The table below lists the distance to the site's neighbours, substitution energy and maximum gap near the Fermi level of 9 thallium-doped crystals, all calculated with PBEsol in the unnamed plane-wave code.

```
crystal     crystal structure                      defect  mean distance to neighbours (Å)  substitution energy (eV)  max. gap near the Fermi level (eV)
AlAgO2               P6_3/mmc  Tl-doped, cell of 32 atoms                             2.17                     7.959                                 1.1
MgInAg2F7                Imma  Tl-doped, cell of 44 atoms                             2.18                     2.846                                 0.9
Zn3AlInO6                 R3m  Tl-doped, cell of 44 atoms                             2.20                     2.577                                 0.8
InBiO3                    R3c  Tl-doped, cell of 40 atoms                             2.27                     2.375                                 2.5
BaIn2O4                P2_1/m  Tl-doped, cell of 28 atoms                             2.30                     2.262                                 1.9
Y2CdS4                 spinel  Tl-doped, cell of 28 atoms                             2.66                     1.070                                 0.2
InAg2BSe4                 I-4  Tl-doped, cell of 32 atoms                             2.69                     0.869                                 0.3
ZnCdSi2As4                I-4  Tl-doped, cell of 40 atoms                             2.69                     1.356                                 0.7
ZrTiPb2O6                Pmm2  Tl-doped, cell of 40 atoms                             2.75                     1.924                                 2.0
```

Going up in substitution energy, the distance to the site's neighbours mostly goes down: a higher substitution energy tends to come with a smaller distance to the site's neighbours. It doesn't hold for Tl-doped ZrTiPb2O6 and Tl-doped Y2CdS4. With 1.924 eV against 1.070 eV, Tl-doped ZrTiPb2O6 has the higher substitution energy of the two, yet its distance to the site's neighbours (2.75 Å) is larger than that of Tl-doped Y2CdS4 (2.66 Å). Averaged over the 3 crystals that contain silver, the substitution energy is 3.891 eV, compared with 1.927 eV for the others. The substitution energy ranges from 0.869 eV for Tl-doped InAg2BSe4 up to 7.959 eV for Tl-doped AlAgO2. Note on the defects: they are neutral, and the reference for added or removed atoms is the pure elements.